## Films that contain iron: work function and maximum atomic spin moment

Below are work function and maximum atomic spin moment of 8 films that contain iron, calculated with PBEsol using the unnamed plane-wave code.

```
crystal,crystal structure,film,work function (eV),max. spin moment of an atom (μB)
Fe3CoNi3(100),Imm2,4.9 Å,4.385,2.9
VFe2N3(11-20),P3m1,6.0 Å,4.854,0.8
FeNiB2(010),Amm2,7.1 Å,4.821,1.8
FeCoB2(100),Pmn2_1,4.5 Å,5.211,1.6
TiFeO3(0001),R-3,9.2 Å,4.324,3.3
Fe6NiPt(111),–,"8 Å, Ni at the surface",4.821,2.8
FeCo5(11-20),P-6m2,6.1 Å,4.523,2.9
Fe5CoNi2(010),Cmm2,5.8 Å,4.950,2.9
```

The maximum atomic spin moment is largest for TiFeO3(0001) and smallest for VFe2N3(11-20), at 3.3 μB and 0.8 μB respectively. On the whole, work function runs against maximum atomic spin moment: where the maximum atomic spin moment is larger, the work function tends to be smaller. Compare Fe5CoNi2(010) with FeNiB2(010). Fe5CoNi2(010) has the larger maximum atomic spin moment, 2.9 μB against 1.8 μB, and still its work function of 4.950 eV is larger than the 4.821 eV of FeNiB2(010).